The following table gives 7 crystals that contain carbon together with their elastic constant C44, longitudinal speed of sound, volume per atom and shear modulus, as obtained from HSE06 calculations run in the unnamed plane-wave code.

```
crystal,structure,C44 (GPa),longitudinal speed of sound (km/s),volume per atom (Å³),shear modulus (GPa)
YInCO,P6_3mc,62,6.2,15.541,78
Ta6CN2,P-31m,172,5.7,13.357,148
YAlCO,P6_3mc,116,8.3,13.288,110
Ta2NbSiC4,P3m1,67,6.3,13.027,91
Zr3C2N,I4/mmm,187,8.6,12.561,196
ZrNbC2,P-3m1,229,8.9,11.906,215
In2Ni6C,Fm-3m,52,4.9,11.820,42
```

We looked for a connection between longitudinal speed of sound and volume per atom in these data but found none that is clear. YInCO stands out with the largest volume per atom in the table (15.541 Å³), while the smallest volume per atom belongs to In2Ni6C (11.820 Å³).